Crystals that contain lanthanum: effective electron mass and band gap

Listed here are 7 crystals that contain lanthanum with their effective electron mass and band gap, calculated at the revPBE level using SIESTA. Before these calculations, I relaxed the crystal structures with PBE. The column of mean atomic masses is derived from the formulas alone.

```json
[
  {"crystal": "LaYAl2O6", "structure": "P-3m1", "electron mass (mₑ)": 0.409, "mean atomic mass (u)": 38, "band gap (eV)": 3.46},
  {"crystal": "LaLuAl2O6", "structure": "P-3m1", "electron mass (mₑ)": 0.395, "mean atomic mass (u)": 46, "band gap (eV)": 3.28},
  {"crystal": "La2Zr2O7", "structure": "Fd-3m", "electron mass (mₑ)": 1.082, "mean atomic mass (u)": 52, "band gap (eV)": 4.04},
  {"crystal": "LaScAl2O6", "structure": "P-3m1", "electron mass (mₑ)": 0.420, "mean atomic mass (u)": 33, "band gap (eV)": 3.55},
  {"crystal": "LaAl2BiO6", "structure": "P-3m1", "electron mass (mₑ)": 0.478, "mean atomic mass (u)": 50, "band gap (eV)": 2.31},
  {"crystal": "LaSc2In2N5", "structure": "R3m", "electron mass (mₑ)": 0.630, "mean atomic mass (u)": 53, "band gap (eV)": 0.91},
  {"crystal": "La4Zr3HfO14", "structure": "R-3m", "electron mass (mₑ)": 1.095, "mean atomic mass (u)": 56, "band gap (eV)": 4.09}
]
```

At 1.095 mₑ, the effective electron mass of La4Zr3HfO14 is the largest in the set. The smallest effective electron mass belongs to LaLuAl2O6, with 0.395 mₑ. The table shows a general trend of higher mean atomic masses in crystals with larger effective electron masses. LaScAl2O6 does not fit this tendency: its effective electron mass is larger than that of LaLuAl2O6 (0.420 mₑ against 0.395 mₑ), yet its mean atomic mass is lower (33 u against 46 u).